## Crystals of space group R32, band gaps

Calculated with LDA in CP2K, the band gaps of 11 crystals of space group R32 are listed here. The structures used here had been relaxed with PBE. Unlike the other columns, mean atomic mass is taken from the formula, not calculated.

```
crystal     mean atomic mass (u)  band gap (eV)
Al5BN6                      19.1           3.61
ScAl5N6                     22.0           2.73
ScCrO3                      29.0           1.10
LaGa3B4O12                  29.2           4.05
VCrO3                       30.2           0.00
CrCoO3                      31.8           0.00
YAlO3                       32.8           3.96
LaCr2BO6                    35.0           1.19
YAl2InO6                    35.4           2.09
LaAl2SbO6                   41.1           1.56
AlBiO3                      56.8           1.22
```

In these data, band gap does not follow mean atomic mass in any clear way. For ScCrO3 and LaGa3B4O12 the mean atomic masses are nearly equal, 29.0 u and 29.2 u, while the band gaps differ clearly, 1.10 eV and 4.05 eV. Split by whether they contain chromium, the crystals give mean band gaps of 0.57 eV for the 4 that do and 2.75 eV for the others.